The table lists mean nearest-neighbour distance and density of states near the Fermi level for 17 crystals that contain cobalt. All values were calculated with PBE in VASP.

```
crystal            mean nearest-neighbour distance (Å)  DOS within 0.2 eV of the Fermi level (states/eV per atom)
Co3Ni2Ru (P-3m1)                                  2.50                                                      1.326
MgCo3C (Pm-3m)                                    2.04                                                      0.640
Co2SeC (Pmn2_1)                                   2.00                                                      0.693
CoRu5Mo2 (Amm2)                                   2.66                                                      0.893
AlCo4Si (P-6m2)                                   2.33                                                      1.513
Al4CoNiRu2 (R-3m)                                 2.53                                                      0.216
CoAs (NiAs type)                                  2.41                                                      0.670
MnFeCoNi (P2/m)                                   2.47                                                      1.540
Ti2Al3Co3 (P-4m2)                                 2.61                                                      0.995
Cd3CoAgAu3 (P4mm)                                 2.88                                                      0.557
HfCoSi2 (Pmma)                                    2.44                                                      0.748
Co3Ru3WMo (Pm)                                    2.58                                                      0.749
Fe3CoNi2 (C2/m)                                   2.49                                                      0.880
CoTe (NiAs type)                                  2.62                                                      0.876
CoNiTe2 (P-3m1)                                   2.63                                                      0.786
Co2Cu (P4/mmm)                                    2.38                                                      1.461
Co3Pt2W5 (P4/mmm)                                 2.64                                                      0.673
```

Is mean nearest-neighbour distance related to density of states near the Fermi level in this table? Not in any clear way. The largest mean nearest-neighbour distance in the table belongs to Cd3CoAgAu3. The smallest belongs to Co2SeC.